For 17 crystals that contain vanadium I ran r2SCAN calculations in VASP 6.6.1. The table shows the resulting degree of spin polarisation near the Fermi level and net spin moment per atom. All geometries had been relaxed with PBE+D3(BJ) before I ran these calculations. I didn't compute the mean atomic mass. It is simply worked out from the formula.

| crystal | mean atomic mass (u) | degree of spin polarisation (%) | net moment per atom (μB) |
|---|---|---|---|
| VS2 (P6_3/mmc) | 38 | 35.56 | 0.31 |
| VSbS4 (P3m1) | 50 | 45.15 | 0.18 |
| VSn2S6 (P-3m1) | 53 | 91.74 | 0.11 |
| ZrVSe2S2 (P3m1) | 61 | 75.04 | 0.17 |
| HfTaVS6 (P3m1) | 67 | 49.64 | 0.12 |
| VWSeS3 (P3m1) | 68 | 51.31 | 0.16 |
| ZrV2Se5S (P3m1) | 69 | 70.49 | 0.24 |
| VWSe2N2 (P4/mmm) | 70 | 10.39 | 0.28 |
| VWTeS3 (P3m1) | 76 | 62.48 | 0.15 |
| VTeSe (R3m) | 86 | 12.65 | 0.32 |
| ZrVTe2Se2 (Pm) | 93 | 52.84 | 0.24 |
| HfVPtSe6 (P3m1) | 100 | 70.94 | 0.14 |
| VInTe4 (P-6m2) | 113 | 13.34 | 0.30 |
| VSbTe4 (P-6m2) | 114 | 22.41 | 0.19 |
| ZrHfVTe6 (Cm) | 121 | 47.56 | 0.20 |
| HfVTe4 (P2/m) | 123 | 43.22 | 0.25 |
| VPtTe4 (P2/m) | 126 | 24.23 | 0.30 |

VSn2S6 has the highest degree of spin polarisation near the Fermi level in the table at 91.74 %, and VWSe2N2 has the lowest degree of spin polarisation near the Fermi level at 10.39 %. In general, the degree of spin polarisation near the Fermi level goes down as the net spin moment per atom goes up. Where the net spin moment per atom is larger, the degree of spin polarisation near the Fermi level tends to be lower. I'd point to ZrVSe2S2 and HfTaVS6 as one exception. The net spin moment per atom is 0.17 μB for ZrVSe2S2 and 0.12 μB for HfTaVS6, while the degree of spin polarisation near the Fermi level is 75.04 % for ZrVSe2S2 and 49.64 % for HfTaVS6, so the degree of spin polarisation near the Fermi level of ZrVSe2S2 is higher despite its larger net spin moment per atom.